Computed mean nearest-neighbour distance, density of states near the Fermi level, work function and surface energy of films with (111) faces

For 13 films with (111) faces, mean nearest-neighbour distance, density of states near the Fermi level, work function and surface energy were calculated with PBEsol in VASP and are tabulated below.

| crystal | crystal structure | film | mean nearest-neighbour distance (Å) | DOS within 0.2 eV of the Fermi level (states/eV per atom) | work function (eV) | surface energy (J/m²) |
|---|---|---|---|---|---|---|
| Zr(111) | fcc | 10.3 Å | 3.047 | 1.586 | 4.358 | 1.681 |
| MgAg3(111) | Cu3Au type | 4.7 Å | 2.869 | 0.378 | 4.389 | 0.953 |
| Ru3Sb(111) | Cu3Au type | 4.5 Å | 2.600 | 1.617 | 4.470 | 1.387 |
| Ag(111) | fcc | 14.0 Å | 2.851 | 0.279 | 4.552 | 0.973 |
| ZnAg3(111) | Cu3Au type | 11.5 Å | 2.817 | 0.312 | 4.583 | 1.013 |
| ScPd3(111) | Cu3Au type | 6.8 Å | 2.749 | 0.646 | 4.595 | 1.774 |
| Cu(111) | fcc | 22.7 Å | 2.516 | 0.312 | 4.927 | 1.598 |
| TiPd3(111) | Cu3Au type | 6.7 Å | 2.663 | 0.482 | 5.019 | 1.954 |
| Ni3Si(111) | Cu3Au type | 8.0 Å | 2.418 | 1.002 | 5.084 | 2.240 |
| Co(111) | fcc | 18.0 Å | 2.421 | 1.077 | 5.162 | 2.484 |
| Ni(111) | fcc | 16.0 Å | 2.437 | 1.724 | 5.208 | 2.307 |
| Co3Pt(111) | Cu3Au type | 8.3 Å | 2.456 | 1.096 | 5.258 | 2.202 |
| Cs2IrCl6(111) | Fm-3m | 5.8 Å | 2.586 | 0.790 | 5.578 | 0.079 |

- Zr(111) has the largest mean nearest-neighbour distance (3.047 Å), Ni3Si(111) the smallest (2.418 Å).
- A larger mean nearest-neighbour distance tends to go with a smaller work function.
- An exception is Cs2IrCl6(111): its mean nearest-neighbour distance is larger than that of Ni3Si(111) (2.586 Å against 2.418 Å), yet its work function is larger (5.578 eV against 5.084 eV).